## Notes on density, net spin moment per atom and mean nearest-neighbour distance in crystals that contain hafnium

Table of density, net spin moment per atom and mean nearest-neighbour distance, calculated with rev-vdW-DF2 in VASP, covering 8 crystals that contain hafnium. The column of mean atomic mass was worked out from the formulae, not calculated.

\begin{tabular}{lrrrr}
\hline
crystal & density (g/cm³) & net moment per atom (μB) & mean nearest-neighbour distance (Å) & mean atomic mass (u) \\
\hline
Zr2HfVO8 (P3m1) & 5.558 & 0.1 & 2.075 & 44.99 \\
HfVS4 (P-3m1) & 5.062 & 0.2 & 2.458 & 59.61 \\
Zr2HfVSe8 (P3m1) & 6.100 & 0.1 & 2.646 & 86.97 \\
Zr2HfVSe8 (P2/m) & 6.096 & 0.1 & 2.623 & 86.97 \\
HfVSe4 (P-3m1) & 6.764 & 0.2 & 2.591 & 90.89 \\
HfVSnSe6 (P3m1) & 6.394 & 0.1 & 2.642 & 91.33 \\
Hf2VSe6 (P-3m1) & 7.026 & 0.1 & 2.621 & 97.97 \\
HfReTe4 (P3m1) & 8.714 & 0.2 & 2.794 & 145.85 \\
\hline
\end{tabular}

Range of mean nearest-neighbour distance: from 2.075 Å for Zr2HfVO8 up to 2.794 Å for HfReTe4. Most crystals with a higher mean atomic mass have a larger mean nearest-neighbour distance too, but the trend is not strict. Against the trend, Hf2VSe6 has a mean nearest-neighbour distance of 2.621 Å, smaller than the 2.646 Å of Zr2HfVSe8 (P3m1), even though its mean atomic mass of 97.97 u is higher than the 86.97 u of Zr2HfVSe8 (P3m1).

Not all of these crystals need be possible to make. The calculations do not settle that, and some exist only on paper.